For 13 crystals of space group R3m, the estimated Vickers hardness and elastic constant C33 were calculated with SevenNet-0 in SevenNet 0.13.0 and are given below.

\begin{tabular}{lrr}
\hline
crystal & estimated Vickers hardness (GPa) & C33 (GPa) \\
\hline
Ga7Sb2P5 & 4 & 107 \\
GaIn6Sb7 & 2 & 58 \\
In7Sb2P5 & 2 & 74 \\
Si6GeSnC6 & 10 & 265 \\
GaIn6As7 & 3 & 67 \\
SiGe9 & 2 & 69 \\
GaIn6P7 & 4 & 103 \\
Al5As3P2 & 5 & 134 \\
Al2Ga5Sb4P3 & 3 & 88 \\
SiGe4SnN8 & 18 & 409 \\
B2PN & 12 & 504 \\
GaIn6N7 & 8 & 223 \\
AlGaIn3P5 & 4 & 107 \\
\hline
\end{tabular}

A higher estimated Vickers hardness mostly goes with a higher elastic constant C33. The trend does not hold for GaIn6As7 compared with In7Sb2P5. With an estimated Vickers hardness of 3 GPa against 2 GPa, GaIn6As7 still has the lower elastic constant C33, 67 GPa against 74 GPa. Averaged over the 3 crystals that contain nitrogen, the estimated Vickers hardness is 13 GPa, against 4 GPa for the rest.